This table contains formation energy and minimum direct gap of 13 crystals that contain selenium, computed at the PBE level with ABINIT. The mean atomic mass is derived from the chemical formula rather than from the calculations.

```
crystal       structure  formation energy (eV/atom)  minimum direct gap (eV)  mean atomic mass (u)
BeCdSeS            P3m1                     -0.5840                     1.03                    58
Pb6Te3Se2S           C2                     -0.4654                     0.57                   151
HgPb3Se4           R-3m                     -0.4333                     0.51                   142
Mg2Zn2TeSe3          Cm                     -0.8825                     1.40                    68
MgCd7Te5Se3          Cm                     -0.5778                     0.60                   105
Mg2ZnCd3Se5S       P3m1                     -0.8343                     0.90                    73
Al5AgSe8          F-43m                     -0.7401                     0.42                    62
Zn5TeSe2S2        I-4m2                     -0.6750                     1.01                    68
Cd6Se5S            P3m1                     -0.6273                     0.57                    92
NaSbSeS             R3m                     -0.6423                     1.14                    64
Na2Se          P6_3/mmc                     -0.9786                     1.04                    42
Ge5Te3SeS          I4mm                     -0.1053                     0.38                    86
NaBiSeS             R3m                     -0.7439                     1.48                    86
```

- Where the formation energy is higher, the minimum direct gap is usually smaller.
- Not all crystals follow this pattern. For BeCdSeS, the formation energy is -0.5840 eV/atom and thus higher than the -0.7401 eV/atom of Al5AgSe8, while the minimum direct gap of BeCdSeS (1.03 eV) is larger than that of Al5AgSe8 (0.42 eV).
- Another exception is found for NaSbSeS and Mg2ZnCd3Se5S. Although NaSbSeS has the higher formation energy (-0.6423 eV/atom against -0.8343 eV/atom), its minimum direct gap of 1.14 eV is larger than that of Mg2ZnCd3Se5S (0.90 eV).
- The crystals Al5AgSe8 and NaBiSeS have nearly the same formation energy (-0.7401 eV/atom and -0.7439 eV/atom) but clearly different values of minimum direct gap (0.42 eV and 1.48 eV).
- The highest formation energy in the table is found for Ge5Te3SeS (-0.1053 eV/atom), the lowest for Na2Se (-0.9786 eV/atom).
- A mean formation energy of -0.7973 eV/atom is found for the 3 crystals that contain zinc. For the others, the mean is -0.5898 eV/atom.

It is not shown by these calculations whether all of the crystals can be made. Some are known only on paper.